**Calculated density and extinction coefficient at 589 nm of crystals that contain iridium**

For 6 crystals that contain iridium we calculated the density and extinction coefficient at 589 nm with r2SCAN, using VASP. The results are collected in the table below.

| crystal | structure | density (g/cm³) | extinction coefficient at 589 nm |
|---|---|---|---|
| IrPb | NiAs type | 15.714 | 3.3 |
| GaIr | Pnma | 14.659 | 3.1 |
| NiIrGe2 | Pmc2_1 | 11.345 | 2.8 |
| IrGe | Pnma | 14.027 | 2.2 |
| TiIr | CsCl type | 13.286 | 1.9 |
| IrSi | Pnma | 12.908 | 1.1 |

The highest extinction coefficient at 589 nm in the table is that of IrPb (3.3), and the lowest is that of IrSi (1.1). In general, the density tends to be higher where the extinction coefficient at 589 nm is higher. NiIrGe2 and TiIr depart from this pattern: with 2.8 against 1.9, NiIrGe2 has the higher extinction coefficient at 589 nm, yet its density of 11.345 g/cm³ is lower than the 13.286 g/cm³ found for TiIr.